The table below lists the formation energy, bulk modulus, density and mean nearest-neighbour distance of 6 crystals that contain iridium, calculated at the r2SCAN level with VASP 6.6.1.

```
crystal           formation energy (eV/atom)  bulk modulus (GPa)  density (g/cm³)  mean nearest-neighbour distance (Å)
Ga4Co3Ir (Im-3m)                       -0.25               193.3            10.89                                2.522
Ni3IrSi8 (Pm-3m)                       -0.42               177.0             6.06                                2.349
AlNiCuIr (Pmmm)                        -0.42               220.9            11.48                                2.512
NiIrSi4 (P4/mmm)                       -0.47               182.1             7.12                                2.368
IrO2 (Pa-3)                            -0.86               325.5            12.64                                2.006
IrO2 (rutile)                          -0.94               297.6            11.53                                1.968
```

Crystals whose formation energy is higher mostly show a larger mean nearest-neighbour distance as well. This does not hold for every pair. Ni3IrSi8 has the higher formation energy (-0.42 eV/atom against -0.47 eV/atom for NiIrSi4), yet its mean nearest-neighbour distance is smaller: 2.349 Å against 2.368 Å. The formation energy ranges from -0.94 eV/atom for IrO2 (rutile) to -0.25 eV/atom for Ga4Co3Ir.